# Computed density of states near the Fermi level, mean nearest-neighbour distance and work function in films that contain lanthanum

For 8 films that contain lanthanum I calculated the density of states near the Fermi level, mean nearest-neighbour distance and work function with PBEsol, using Quantum ESPRESSO, and the following table sets out the results.

```
crystal            crystal structure                     film  DOS within 0.2 eV of the Fermi level (states/eV per atom)  mean nearest-neighbour distance (Å)  work function (eV)
La2Sb(100)                    I4/mmm                    6.9 Å                                                       1.51                               3.2560                2.85
KLaNb2O6(100)                  I-42m                   11.3 Å                                                       0.34                               2.0823                2.95
La2AuPt(010)                    Amm2                    7.9 Å                                                       0.77                               2.8967                3.02
LaAl4Co(001)                    Pmma                   13.8 Å                                                       0.45                               2.5380                3.20
LiLa2(10-10)                       –  10 Å, Li at the surface                                                       1.25                               3.4664                3.23
La2Y(10-10)                        –   10 Å, Y at the surface                                                       2.02                               3.4627                3.33
LaCu2(11-20)                  P6/mmm                    8.6 Å                                                       0.80                               2.6232                3.50
La5Al3Ga2Ge5(110)                  –   8 Å, Ga at the surface                                                       0.47                               2.6765                3.59
```

- Broadly, I see density of states near the Fermi level and mean nearest-neighbour distance rising and falling together here, in the sense that a higher density of states near the Fermi level tends to come with a larger mean nearest-neighbour distance.
- Compare La2Sb(100) and LiLa2(10-10). The density of states near the Fermi level is 1.51 states/eV per atom for La2Sb(100) and 1.25 states/eV per atom for LiLa2(10-10), the mean nearest-neighbour distance 3.2560 Å and 3.4664 Å. Here the crystal with the higher density of states near the Fermi level has the smaller mean nearest-neighbour distance, contrary to the trend.
- The mean nearest-neighbour distance ranges from 2.0823 Å for KLaNb2O6(100) up to 3.4664 Å for LiLa2(10-10).